Using GPAW 26.7.0 with PBEsol, the maximum atomic spin moments were calculated for 9 crystals that contain copper, and the results are collected below. Mean atomic mass is included as a quantity fixed by the formula, independent of the calculations.

| crystal | max. spin moment of an atom (μB) | mean atomic mass (u) |
|---|---|---|
| CuPbF6 (P-1) | 0.8 | 48 |
| CoNi2Cu (I-4m2) | 1.7 | 60 |
| CuAs2O4 (P4_2/mbc) | 0.6 | 40 |
| TiCrCuS4 (Imma) | 2.5 | 42 |
| MnCu3N (P4/mmm) | 2.9 | 52 |
| ZrCuMoO6 (P4_2nm) | 0.6 | 39 |
| CoCuAg2Sn2 (Immm) | 0.8 | 96 |
| Cu3O4 (Fd-3m) | 0.5 | 36 |
| Mg2Cu2SiGeO8 (Imm2) | 0.6 | 29 |

The maximum atomic spin moment ranges from 0.5 μB for Cu3O4 to 2.9 μB for MnCu3N. The table shows a tendency for maximum atomic spin moment and mean atomic mass to increase together: where the maximum atomic spin moment is larger, the mean atomic mass is mostly higher. The tendency does not hold for TiCrCuS4 and CoCuAg2Sn2. Although TiCrCuS4 has a larger maximum atomic spin moment (2.5 μB, against 0.8 μB for CoCuAg2Sn2), its mean atomic mass of 42 u is lower than the 96 u of CoCuAg2Sn2. The 4 crystals that contain oxygen have a mean maximum atomic spin moment of 0.6 μB, compared with 1.7 μB for the rest.